# Crystals that contain gold: calculated volume per atom, bulk modulus, minimum optical phonon frequency and density of states near the Fermi level

Calculations with the unnamed plane-wave code at the PBE level yielded the volume per atom, bulk modulus, minimum optical phonon frequency and density of states near the Fermi level reported below for 8 crystals that contain gold.

| crystal | structure | volume per atom (Å³) | bulk modulus (GPa) | min. optical phonon at Γ (cm⁻¹) | DOS within 0.2 eV of the Fermi level (states/eV per atom) |
|---|---|---|---|---|---|
| AuIrMo6 | Pm-3 | 15.828 | 252.7 | 86.3 | 1.08 |
| Sc2Nb2AgAu | Cm | 19.297 | 109.9 | 61.6 | 0.78 |
| Al2In2CoAu | R-3m | 20.024 | 73.4 | 70.4 | 0.52 |
| CuAuSn2 | P-6m2 | 21.512 | 75.3 | 45.0 | 0.35 |
| CuAu3Sn4 | P-3m1 | 22.644 | 74.6 | 38.2 | 0.35 |
| In4Au | I4/mmm | 25.144 | 39.8 | 17.9 | 0.41 |
| Ba2AuPtAs2 | P-6m2 | 27.318 | 58.3 | 45.6 | 0.35 |
| CuAuSn4Bi4 | C2 | 27.939 | 50.1 | 25.0 | 0.52 |

The bulk modulus tends to decrease as the volume per atom increases, so that crystals whose volume per atom is larger mostly show a lower bulk modulus. Not all pairs follow the trend. For CuAuSn2, the volume per atom is larger than for Al2In2CoAu (21.512 Å³ against 20.024 Å³), while the bulk modulus of CuAuSn2 (75.3 GPa) is higher than that of Al2In2CoAu (73.4 GPa).